This table covers 10 crystals of the CsCl type. The columns give density and volume per atom, calculated with LDA in VASP. The mean atomic mass is not a calculated result. It follows from the formula.

| crystal | density (g/cm³) | volume per atom (Å³) | mean atomic mass (u) |
|---|---|---|---|
| ZnO | 7.54 | 8.96 | 40.69 |
| TiPd | 8.56 | 14.96 | 77.14 |
| PdOs | 17.46 | 14.11 | 148.32 |
| AgCl | 6.75 | 17.62 | 71.66 |
| RbBi | 6.69 | 36.53 | 147.22 |
| CsCl | 4.45 | 31.44 | 84.18 |
| SnTe | 7.70 | 26.55 | 123.16 |
| AlCo | 6.53 | 10.92 | 42.96 |
| CuF | 7.12 | 9.62 | 41.27 |
| BaS | 5.29 | 26.59 | 84.70 |

Sorted by volume per atom, the crystals show a mostly rising mean atomic mass. A crystal with a larger volume per atom usually has a higher mean atomic mass. Compare CsCl and PdOs. For CsCl, the volume per atom is 31.44 Å³, for PdOs it is 14.11 Å³. So the volume per atom of CsCl is larger. But the mean atomic mass of CsCl, 84.18 u, is lower than that of PdOs, 148.32 u. The volume per atom is largest for RbBi (36.53 Å³) and smallest for ZnO (8.96 Å³).